## Computed shear modulus and effective hole mass of crystals of three elements

For each of 8 crystals of three elements, the table gives the shear modulus and effective hole mass as calculated with r2SCAN in the unnamed code.

<table>
<tr><th>crystal</th><th>structure</th><th>shear modulus (GPa)</th><th>hole mass (mₑ)</th></tr>
<tr><td>YNbO4</td><td>C2/c</td><td>63.46</td><td>1.822</td></tr>
<tr><td>Y3GaN4</td><td>P-43m</td><td>33.72</td><td>1.482</td></tr>
<tr><td>Sn9Pb3O16</td><td>C222</td><td>18.08</td><td>0.942</td></tr>
<tr><td>Ga3AlN4</td><td>Pm</td><td>118.28</td><td>0.634</td></tr>
<tr><td>Y2AlN3</td><td>Immm</td><td>96.76</td><td>0.442</td></tr>
<tr><td>NbAu3Se4</td><td>P-43m</td><td>17.28</td><td>0.431</td></tr>
<tr><td>AlGa2As3</td><td>I-4m2</td><td>46.68</td><td>0.171</td></tr>
<tr><td>Si6GeSn5</td><td>P31m</td><td>44.13</td><td>0.130</td></tr>
</table>

I see no clear connection between the shear modulus and the effective hole mass of these crystals. In this set, Ga3AlN4 has the highest shear modulus and NbAu3Se4 the lowest shear modulus, with values of 118.28 GPa and 17.28 GPa. For the crystals that contain aluminium, 3 in all, the mean shear modulus comes to 87.24 GPa, against 35.33 GPa for the remaining ones.